## Crystals that contain gallium and their effective electron mass, formation energy and density

Listed below are 8 crystals that contain gallium together with their effective electron mass, formation energy and density. These values were obtained from calculations with r2SCAN performed in the unnamed code. The mean atomic mass given in the table was not a result of the calculations but followed directly from the chemical formula.

| crystal | electron mass (mₑ) | formation energy (eV/atom) | density (g/cm³) | mean atomic mass (u) |
|---|---|---|---|---|
| ScGaN2O8 (P-4) | 2.5 | -0.97 | 3.128 | 23 |
| AlGaSbP (P3m1) | 0.2 | -0.38 | 4.234 | 62 |
| Ba2Al3GaO8 (P3) | 0.4 | -3.10 | 4.332 | 40 |
| Ga6P5N (P31m) | 0.1 | -0.47 | 4.398 | 49 |
| Al4GaN5 (R-3m) | 0.4 | -1.19 | 4.860 | 25 |
| Ga2HgS4 (P-42m) | 0.2 | -0.68 | 4.861 | 67 |
| MgZnAl2Ga2O8 (Imm2) | 0.3 | -2.63 | 4.933 | 29 |
| Ga7As6P (R3) | 0.1 | -0.47 | 5.138 | 69 |

Crystals with a higher mean atomic mass generally had a smaller effective electron mass. This did not hold for Ga2HgS4 and Ga6P5N. The mean atomic mass of Ga2HgS4, 67 u, exceeded that of Ga6P5N, 49 u, but the effective electron mass of Ga2HgS4 was larger, at 0.2 mₑ against 0.1 mₑ. Among the crystals in the table, 3 contain oxygen. Their mean effective electron mass was 1.1 mₑ, while that of the others was 0.2 mₑ.